### Table of minimum direct gaps for crystals of space group P6_3mc that contain sulfur

The minimum direct gaps listed here for 11 crystals of space group P6_3mc that contain sulfur are calculated values (HSE06@PBE, GPAW 26.7.0). Structures were relaxed beforehand with r2SCAN. The mean atomic mass follows directly from each formula and is not an output of the calculations.

| crystal | minimum direct gap (eV) | mean atomic mass (u) |
|---|---|---|
| CsTaS3 | 1.3 | 82.0 |
| Cd2SeS | 1.5 | 84.0 |
| CaHgSO | 1.8 | 72.2 |
| CdPbSeS | 1.9 | 107.7 |
| ZnPbSeS | 2.0 | 95.9 |
| CdS | 2.0 | 72.2 |
| MgCd2S3 | 2.6 | 57.6 |
| K6ZnS4 | 3.0 | 38.9 |
| Na6ZnS4 | 3.2 | 30.1 |
| ZnS | 3.4 | 48.7 |
| Li6ZnS4 | 4.1 | 21.4 |

Of all entries, Li6ZnS4 reaches the largest minimum direct gap, 4.1 eV, while CsTaS3 has the smallest minimum direct gap, 1.3 eV. A larger minimum direct gap generally goes with a lower mean atomic mass here, though not in every case. Not every pair fits. Although the minimum direct gap of CdPbSeS is larger than that of CsTaS3 (1.9 eV, 1.3 eV), its mean atomic mass, 107.7 u, is higher than the 82.0 u of CsTaS3. A further exception is ZnPbSeS compared with CaHgSO. The minimum direct gap of ZnPbSeS (2.0 eV) is larger than that of CaHgSO (1.8 eV), but its mean atomic mass (95.9 u) is higher than that of CaHgSO (72.2 u). Averaged over the 5 crystals that contain zinc, the minimum direct gap is 3.1 eV, against 1.9 eV for the rest. Going down the group in Li6ZnS4 4.1 eV, Na6ZnS4 3.2 eV, K6ZnS4 3.0 eV, each substitution decreases the minimum direct gap.